## Crystals of the CdI2 type and their computed density, lattice parameter c and mean nearest-neighbour distance

For 11 crystals of the CdI2 type, we calculated density, lattice parameter c and mean nearest-neighbour distance with CHGNet 0.3.0 as implemented in the chgnet package, and the results are collected below.

| crystal | density (g/cm³) | c (Å) | mean nearest-neighbour distance (Å) |
|---|---|---|---|
| Pt2Rh | 17.9 | 6.8077 | 2.760 |
| BaSi2 | 4.1 | 5.4449 | 2.738 |
| PdTe2 | 7.9 | 5.2922 | 2.727 |
| IrRu2 | 15.4 | 6.6631 | 2.678 |
| RhRu2 | 12.0 | 6.6276 | 2.663 |
| PtRu2 | 15.1 | 6.7332 | 2.655 |
| Cu2Ir | 13.5 | 6.4043 | 2.605 |
| Al2Cu | 4.4 | 6.2863 | 2.590 |
| Al2Co | 4.6 | 5.9980 | 2.447 |
| Nb2C | 7.6 | 4.9439 | 2.201 |
| Ti2O | 5.0 | 4.7755 | 2.091 |

If you compare crystals two at a time, the one with the larger lattice parameter c mostly also has the higher density. The tendency does not hold for BaSi2 and Ti2O. The lattice parameter c is 5.4449 Å for BaSi2 and 4.7755 Å for Ti2O, while the density is 4.1 g/cm³ and 5.0 g/cm³ respectively, so the density of BaSi2 is lower. Among the crystals that contain ruthenium, 3 in number, the mean lattice parameter c is 6.6746 Å. For the other crystals it is 5.7441 Å.